### Table: outward shift of the neighbours and maximum shift of a host atom of point defects in crystals that contain titanium

We look at 9 point defects in crystals that contain titanium. Their outward shift of the neighbours and maximum shift of a host atom were calculated with PBEsol. The code was Quantum ESPRESSO.

| crystal | crystal structure | defect | mean outward shift of neighbours (Å) | max. shift of a host atom (Å) |
|---|---|---|---|---|
| HfTiSi2O8 | I-4m2 | Si vacancy (site 1 of 2), cell of 35 atoms | 0.178 | 0.603 |
| BaTiO3 | Amm2 | O vacancy (site 1 of 2), −2.4% biaxial strain in the (001) plane, cell of 29 atoms | 0.162 | 0.268 |
| SrTiO3 | R3m | Ti vacancy, cell of 34 atoms | 0.112 | 0.200 |
| TiNbCN | P4/mmm | N vacancy, cell of 31 atoms | 0.121 | 0.134 |
| Zr2Ti2CN3 | R3m | Ti vacancy (next to 6 N), cell of 31 atoms | 0.105 | 0.113 |
| Ti3Al5 | Pmmm | Ti vacancy (next to 10 Al and 2 Ti), cell of 31 atoms | -0.027 | 0.106 |
| Hf2Ti2NbN5 | Cm | Ti-on-Hf antisite (site 2 of 2), cell of 30 atoms | -0.028 | 0.074 |
| Ti5C2N3 | R-3m | Ti vacancy (site 2 of 3), cell of 39 atoms | 0.072 | 0.072 |
| Ti2MnCo | Heusler | Ti-on-Mn antisite, cell of 32 atoms | 0.057 | 0.057 |

The largest maximum shift of a host atom in the table belongs to the Si vacancy in HfTiSi2O8. The smallest belongs to the Ti-on-Mn antisite in Ti2MnCo. Outward shift of the neighbours and maximum shift of a host atom tend to go together. Where the outward shift of the neighbours is larger, the maximum shift of a host atom is usually larger too. The tendency does not hold for the Ti vacancy in Ti5C2N3 and the Ti vacancy in Ti3Al5. The outward shift of the neighbours is 0.072 Å for the Ti vacancy in Ti5C2N3 and -0.027 Å for the Ti vacancy in Ti3Al5. The maximum shift of a host atom is 0.072 Å for the Ti vacancy in Ti5C2N3 and 0.106 Å for the Ti vacancy in Ti3Al5, so smaller for the Ti vacancy in Ti5C2N3. Split the table in two. The 3 crystals that contain oxygen have a mean maximum shift of a host atom of 0.357 Å. The rest have a mean of 0.093 Å.